Phosphorus-doped crystals that contain oxygen and their substitution energy, distance to the site's neighbours and change in volume per atom

Each row is one of 13 phosphorus-doped crystals that contain oxygen, and the columns give its substitution energy, distance to the site's neighbours and change in volume per atom as calculated with r2SCAN using the unnamed code.

| crystal | crystal structure | defect | substitution energy (eV) | mean distance to neighbours (Å) | change in volume (%) |
|---|---|---|---|---|---|
| Ba4Zr3O10 | I4/mmm | P-doped, cell of 34 atoms | 5.928 | 2.682 | 3.96 |
| PaSO | half-Heusler | P-doped, cell of 24 atoms | 1.429 | 2.629 | 0.45 |
| TiO2 | Pnma | P-doped, cell of 24 atoms | 6.880 | 2.395 | 5.79 |
| MgZn6CdO8 | Cm | P-doped, cell of 32 atoms | 4.733 | 2.356 | 3.25 |
| LiNbO2 | P6_3/mmc | P-doped, cell of 32 atoms | 6.388 | 2.324 | 5.68 |
| AlAgO2 | Pna2_1 | P-doped, cell of 32 atoms | 5.027 | 2.317 | 3.62 |
| ZnGaNO | Pca2_1 | P-doped, cell of 32 atoms | 1.679 | 2.231 | 3.91 |
| Sr2RuO4 | I4/mmm | P-doped, cell of 35 atoms | 5.463 | 2.230 | 3.43 |
| Al2O3 | R-3c | P-doped, cell of 40 atoms | 10.828 | 2.189 | 5.05 |
| YGaO3 | P6_3cm | P-doped, cell of 30 atoms | 7.427 | 2.162 | 4.42 |
| RuO2 | P4_2/mnm | P-doped, cell of 24 atoms | 3.647 | 2.137 | 4.45 |
| BaGeB2O6 | R-3 | P-doped, cell of 40 atoms | 6.931 | 1.884 | 3.85 |
| LuAsO4 | I4_1/amd | P-doped, cell of 48 atoms | -3.987 | 1.547 | -1.10 |

Start with the extremes: the substitution energy is highest for P-doped Al2O3, at 10.828 eV, and lowest for P-doped LuAsO4, at -3.987 eV. As a rule, the larger the change in volume per atom, the higher the substitution energy, though not without exceptions. One pair that goes against it is P-doped RuO2 (change in volume per atom 4.45 %, substitution energy 3.647 eV) and P-doped BaGeB2O6 (change in volume per atom 3.85 %, substitution energy 6.931 eV). P-doped RuO2 has the larger change in volume per atom, yet its substitution energy is lower.

We treat the defects as neutral and take the pure elements as the source and sink of atoms for their energies.